# Ionisation energy, electron affinity and minimum direct gap of films that contain oxygen: calculated values

Using CP2K 2026.2 at the PBE+D3 level, the ionisation energy, electron affinity and minimum direct gap were worked out for 21 films that contain oxygen, as the table shows. Before these calculations, the crystal structures had been relaxed with PBEsol.

| crystal | crystal structure | film | ionisation energy (eV) | electron affinity (eV) | minimum direct gap (eV) |
|---|---|---|---|---|---|
| BaPbO3(100) | I4/mcm | 9.0 Å | 6.0 | 5.68 | 0.31 |
| Cd2SnO4(010) | Pbam | 14.9 Å | 5.9 | 5.32 | 0.58 |
| Si6As2N4O3(010) | – | 8 Å, As at the surface | 4.8 | 4.04 | 0.81 |
| CdO(11-20) | wurtzite | 5.5 Å | 5.8 | 4.85 | 0.94 |
| LaBiSe2O(100) | P4/nmm | 4.1 Å | 5.3 | 4.27 | 1.02 |
| MgZn5O6(10-10) | P31m | 14.6 Å | 6.3 | 4.87 | 1.42 |
| CdSnO3(0001) | R-3 | 15.0 Å | 6.5 | 5.00 | 1.53 |
| GaInO3(0001) | R-3 | 18.8 Å | 6.3 | 4.53 | 1.74 |
| GeO2(100) | rutile | 13.3 Å | 8.3 | 6.42 | 1.89 |
| SrCa3O4(010) | C2/m | 8.6 Å | 3.3 | 1.35 | 1.99 |
| MgZnO2(11-20) | P3m1 | 8.2 Å | 5.7 | 3.55 | 2.18 |
| LaGaO3(001) | Pnma | 8.3 Å | 6.0 | 3.34 | 2.68 |
| Mg5Zn2O7(100) | C2/m | 9.4 Å | 4.6 | 2.54 | 2.78 |
| LaAgO2(11-20) | R-3m | 3.8 Å | 4.6 | 1.83 | 2.96 |
| Si2N2O(010) | – | 8 Å, N at the surface | 6.6 | 3.53 | 3.12 |
| AlGaO3(100) | C2/m | 17.5 Å | 6.9 | 3.69 | 3.17 |
| MgSiO3(001) | C2/c | 7.4 Å | 6.0 | 2.97 | 3.18 |
| CdSO4(100) | Pmn2_1 | 9.8 Å | 7.7 | 4.68 | 3.39 |
| LaAlO3(11-20) | R-3c | 8.0 Å | 6.2 | 2.43 | 3.80 |
| La2O3(0001) | P-3m1 | 12.1 Å | 5.5 | 1.41 | 4.14 |
| Al2O3(0001) | R-3c | 6.5 Å | 7.3 | 2.11 | 5.24 |

The minimum direct gap ranged from 0.31 eV for BaPbO3(100) to 5.24 eV for Al2O3(0001). The electron affinity and the minimum direct gap tended to move in opposite directions in this table. The tendency did not hold for CdSO4(100) and SrCa3O4(010). Although CdSO4(100) had the larger electron affinity, 4.68 eV against 1.35 eV, its minimum direct gap was larger (3.39 eV against 1.99 eV). Among the 3 crystals that contain aluminium, the minimum direct gap averaged 4.07 eV, against 2.04 eV among the rest.